Table of mean nearest-neighbour distance, minimum direct gap, layer spacing and energy above the bulk for sheets that contain zirconium

The table below lists the mean nearest-neighbour distance, minimum direct gap, layer spacing and energy above the bulk of 6 sheets that contain zirconium, calculated with rVV10 in the unnamed code.

```
crystal     mean nearest-neighbour distance (Å)  minimum direct gap (eV)  layer spacing (Å)  energy above the bulk (J/m²)
ZrTiP2Cl2                                2.5083                     1.32               6.01                          0.37
ZrHf2Se4S2                               2.6288                     1.33               6.12                          0.39
ZrS3                                     2.3678                     1.24               9.00                          0.39
Zr2Hf3SeS9                               2.5788                     1.00               5.91                          0.38
ZrSeS                                    2.6239                     0.74               6.05                          0.40
ZrSnS4                                   2.5891                     0.77               5.86                          0.37
```

Where the layer spacing is larger, the energy above the bulk is mostly higher as well. Not every pair follows the pattern. For ZrS3 and ZrSeS, the layer spacings are 9.00 Å and 6.05 Å, so ZrS3 has the larger layer spacing, yet the energies above the bulk are 0.39 J/m² and 0.40 J/m², and the energy above the bulk of ZrS3 is the lower one. The layer spacing is largest for ZrS3 and smallest for ZrSnS4, with values of 9.00 Å and 5.86 Å.